For 11 crystals of space group F-43m that contain hydrogen I computed the densities with PBE in VASP, and the results are collected in the table below. The mean atomic mass does not depend on the calculations at all, as it is fixed by the formula.

| crystal | density (g/cm³) | mean atomic mass (u) |
|---|---|---|
| Rh8H | 11.8 | 91.59 |
| TlSnH3 | 6.6 | 65.22 |
| NaOs2H6 | 8.1 | 45.50 |
| BiH4 | 7.9 | 42.60 |
| DyGaH4 | 6.9 | 39.38 |
| TaH5 | 10.0 | 31.00 |
| LiTmH4 | 6.0 | 29.98 |
| ZnH2 | 4.7 | 22.47 |
| SnH5 | 5.0 | 20.62 |
| SnH7 | 3.2 | 15.72 |
| RhH6 | 3.8 | 15.57 |

Looking at the density, the extremes are Rh8H at 11.8 g/cm³ and SnH7 at 3.2 g/cm³. Crystals with a higher mean atomic mass tend to have a higher density as well, though the trend is not strict. This does not hold for TlSnH3 and TaH5: the mean atomic mass of TlSnH3 is higher (65.22 u compared with 31.00 u), but its density is lower, 6.6 g/cm³ against 10.0 g/cm³. Although its atoms are heavier, TlSnH3 is the less dense of the two because they take up more room, with a volume per atom of 16.30 Å³ against 5.14 Å³ for TaH5. Since density is mean atomic mass divided by volume per atom, the larger volume accounts for it. Splitting the table, the 3 crystals that contain tin come to a mean density of 4.9 g/cm³, and the others to 7.4 g/cm³.